The table that follows gives calculated values of distance to the site's neighbours, change in volume per atom and density of states near the Fermi level for 8 point defects in crystals that contain aluminium. All calculations were run in VASP with PBEsol.

```
crystal	crystal structure	defect	mean distance to neighbours (Å)	change in volume (%)	DOS within 0.4 eV of the Fermi level (states/eV per atom)
NbAlWC	P6_3mc	Pb-doped, cell of 32 atoms	2.973	1.77	0.5
TiNbAlC	P-6m2	12.5% Sn	2.973	0.81	0.4
ZnAl6Pd	Pmmm	16.7% Au	2.770	0.46	0.4
Hf4Al3	P6/mmm	6.25% Y, +3% biaxial strain in the (0001) plane	2.695	0.40	0.5
AlRu	P4/mmm	25% Ga, +3% biaxial strain in the (001) plane	2.781	0.01	0.8
AlGa3Sb2As2	R3m	25% Ge	2.492	0.00	0.2
Al2Ga4P3N3	Cm	16.7% C	2.015	-0.01	0.1
Al2CuIr	P4/mmm	6.25% Zn	2.604	-0.04	0.3
```

No crystal in the table exceeds Pb-doped NbAlWC in change in volume per atom (1.77 %), and none falls below Al2CuIr with 6.25% Zn (-0.04 %). The table shows a general tendency for the distance to the site's neighbours to rise with the change in volume per atom, even if individual crystals depart from it. A comparison of ZnAl6Pd with 16.7% Au with AlRu with 25% Ga runs the other way. With 0.46 % against 0.01 %, the change in volume per atom of ZnAl6Pd with 16.7% Au is larger, while its distance to the site's neighbours, 2.770 Å against 2.781 Å, is smaller.